**Bulk modulus, formation energy, mean nearest-neighbour distance and shear modulus, crystals of three elements**

This table gives 8 crystals of three elements with their bulk modulus, formation energy, mean nearest-neighbour distance and shear modulus, calculated in CP2K 2026.2 with PBE+D4.

```
crystal	bulk modulus (GPa)	formation energy (eV/atom)	mean nearest-neighbour distance (Å)	shear modulus (GPa)
La2Se2S (P-6m2)	51	-1.79	2.9007	9.9
Li4SeS (R-3m)	38	-1.33	2.4860	30.5
Al2SeS (P-6m2)	35	-0.81	2.3825	21.5
GaInSe2 (P-6m2)	26	-0.51	2.5641	15.9
Al3SbAs2 (I-4m2)	65	-0.28	2.5049	36.6
Cs3RbH4 (Pm-3m)	10	-0.27	3.1230	8.3
CsRb3H4 (Pm-3m)	12	-0.25	3.0375	9.0
In2PN (Pmc2_1)	88	-0.03	2.2859	36.0
```

On the whole, shear modulus runs against mean nearest-neighbour distance: the larger the mean nearest-neighbour distance, the lower the shear modulus, with exceptions. One exception: the mean nearest-neighbour distance of Al3SbAs2 is larger than that of Al2SeS, 2.5049 Å against 2.3825 Å, yet its shear modulus, 36.6 GPa, is higher than 21.5 GPa. The shear modulus of Al3SbAs2, 36.6 GPa, is the highest in the table. That of Cs3RbH4, 8.3 GPa, is the lowest.